Calculated band gap on the k-point mesh and net spin moment per atom of crystals of space group P-1

VASP calculations at the r2SCAN level gave the band gap on the k-point mesh and net spin moment per atom of 7 crystals of space group P-1 shown in the table. The calculations used crystal structures relaxed with PBE+U. Gaps under 0.1 eV are given as zero.

| crystal | gap on the k-point mesh (eV) | net moment per atom (μB) |
|---|---|---|
| Mn3Tl2O7 | 1.26 | 0.750 |
| RbFeB3O6 | 1.10 | 0.364 |
| Zn7FeGe4O16 | 0.00 | 0.145 |
| V2CoP4O14 | 0.78 | 0.048 |
| TaVSb2O8 | 1.54 | 0.000 |
| NaFeGe3O8 | 2.88 | 0.000 |
| Li3V2FeO6 | 0.37 | 0.000 |

The values show no clear connection between band gap on the k-point mesh and net spin moment per atom. The mean net spin moment per atom is 0.016 μB for the 3 crystals that contain vanadium and 0.315 μB for all other crystals in the table.